For 9 crystals that contain oxygen, the volume per atom, transverse speed of sound and Poisson's ratio were calculated with r2SCAN in the unnamed code and are given in the table.

```
crystal             volume per atom (Å³)  transverse speed of sound (km/s)  Poisson's ratio
TaIrO4 (Cmmm)                      11.29                             2.358            0.398
CdSnO3 (R32)                       12.89                             2.733            0.350
CdO (rock salt)                    13.03                             2.552            0.341
Ce3ZrO8 (Pm-3m)                    12.77                             3.473            0.321
Sc2O3 (Pnma)                       10.32                             4.287            0.304
BaZr2SnO6 (Pmm2)                   14.76                             3.267            0.292
SrCaSn2O6 (P4/mmm)                 13.17                             4.087            0.259
GeO2 (Pa-3)                         8.62                             5.044            0.247
Mg3ZnO4 (P2/m)                      9.40                             5.108            0.225
```

- The Poisson's ratio ranges from 0.225 for Mg3ZnO4 to 0.398 for TaIrO4.
- Crystals with a higher Poisson's ratio tend to have a lower transverse speed of sound.
- Compared with CdO, CdSnO3 goes against the tendency. Its Poisson's ratio is higher (0.350 against 0.341), but its transverse speed of sound is higher (2.733 km/s against 2.552 km/s).